**Computed minimum direct gaps of crystals that contain germanium**

Collected below are the minimum direct gaps of 6 crystals that contain germanium, obtained from v2-sregTM calculations carried out with VASP. Before these calculations, all structures were relaxed with r2SCAN. Only the mean atomic mass is independent of the calculations. It is obtained from the formula of each crystal.

| crystal | structure | minimum direct gap (eV) | mean atomic mass (u) |
|---|---|---|---|
| TiPdGe | half-Heusler | 1.5 | 76 |
| ZrGeO4 | I4_1/a | 4.3 | 38 |
| HfGeO3 | R3m | 3.7 | 60 |
| HfPdGe | half-Heusler | 1.5 | 119 |
| Mg3ZnGe2O8 | R-3m | 2.7 | 29 |
| ZrPdGe | half-Heusler | 1.3 | 90 |

Within this set, ZrGeO4 shows the largest minimum direct gap and ZrPdGe the smallest. Where the minimum direct gap is larger, the mean atomic mass is usually lower. The tendency is not without exceptions. Thus ZrGeO4 has a larger minimum direct gap than Mg3ZnGe2O8 (4.3 eV against 2.7 eV), yet its mean atomic mass is higher: 38 u compared with 29 u. The 3 crystals that contain oxygen have a mean minimum direct gap of 3.6 eV, compared with 1.4 eV for the rest.